For 8 films with (001) faces, the table reports the electron affinity and surface energy as calculated with r2SCAN in VASP 6.6.1.

\begin{tabular}{lrrrr}
\hline
crystal & crystal structure & film & electron affinity (eV) & surface energy (J/m²) \\
\hline
CdO(001) & rock salt & 18.8 Å & 4.853 & 0.8 \\
AlN(001) & rock salt & 8.1 Å & 1.117 & 1.6 \\
Al2Si2O7(001) & C2/c & 4.4 Å & 1.981 & 1.7 \\
CdCl2(001) & Pnnm & 5.8 Å & 4.518 & 0.4 \\
PtSnSe(001) & P2\_13 & 9.5 Å & 4.648 & 0.9 \\
PbF2(001) & Pnma & 15.3 Å & 1.669 & 0.3 \\
MgS(001) & rock salt & 10.4 Å & 2.239 & 0.5 \\
NaReO4(001) & I4\_1/a & 5.8 Å & 4.314 & 0.2 \\
\hline
\end{tabular}

The surface energy ranges from 0.2 J/m² for NaReO4(001) to 1.7 J/m² for Al2Si2O7(001). The table reveals no clear link between the electron affinity and the surface energy.